### Calculated band gaps of crystals of space group R3m that contain oxygen

For 7 crystals of space group R3m that contain oxygen I have computed the band gaps with revPBE, using Quantum ESPRESSO. The results are collected in the table below. The geometries come from an earlier relaxation with PBE. The mean atomic mass in the table is not a result of the calculations. It follows directly from the chemical formula.

| crystal | band gap (eV) | mean atomic mass (u) |
|---|---|---|
| TiBiO3 | 0.0 | 60.97 |
| RuBiO3 | 0.0 | 71.61 |
| InGaZnO4 | 1.2 | 44.85 |
| Y2ZnO4 | 2.4 | 43.88 |
| LaScSb2O6 | 3.5 | 52.34 |
| Al2O3 | 4.1 | 20.39 |
| MgAl2O4 | 4.5 | 20.32 |

I find that band gap and mean atomic mass tend to move in opposite directions: where the band gap is larger, the mean atomic mass is usually lower. Consider LaScSb2O6 and InGaZnO4. The band gap is 3.5 eV for LaScSb2O6 and 1.2 eV for InGaZnO4, so LaScSb2O6 has the larger band gap. Its mean atomic mass, however, is higher: 52.34 u, as against 44.85 u.